Crystals that contain yttrium: elastic constant C12, longitudinal speed of sound and Poisson's ratio from calculation

The table below lists the elastic constant C12, longitudinal speed of sound and Poisson's ratio of 12 crystals that contain yttrium, all calculated with r2SCAN+rVV10 in the unnamed code.

| crystal | structure | C12 (GPa) | longitudinal speed of sound (km/s) | Poisson's ratio |
|---|---|---|---|---|
| YPtSb | half-Heusler | 75.45 | 4.39 | 0.2900 |
| YNiSb | half-Heusler | 45.92 | 5.10 | 0.2412 |
| YGaInN3 | P3m1 | 159.58 | 6.33 | 0.3298 |
| YIn2N3 | P-3m1 | 113.53 | 6.45 | 0.2666 |
| YGa2N3 | P-3m1 | 143.63 | 6.93 | 0.3052 |
| YAlInN3 | P3m1 | 150.85 | 7.18 | 0.2881 |
| YScInN3 | P3m1 | 113.59 | 7.36 | 0.2517 |
| Y2ScAlO6 | P-6m2 | 136.31 | 7.88 | 0.3044 |
| YSc2AlO6 | R3 | 162.73 | 8.31 | 0.3076 |
| YScAl2O6 | R3 | 159.86 | 8.48 | 0.2903 |
| YAlO3 | cubic perovskite | 129.34 | 8.91 | 0.2166 |
| YSc2N3 | P-3m1 | 101.36 | 8.98 | 0.1970 |

There is a general tendency for the Poisson's ratio to be higher where the elastic constant C12 is higher. One deviation concerns YAlO3 and YPtSb, where the elastic constant C12 is higher for YAlO3 (129.34 GPa, compared with 75.45 GPa for YPtSb) but the Poisson's ratio of YAlO3 (0.2166) is lower than that of YPtSb (0.2900).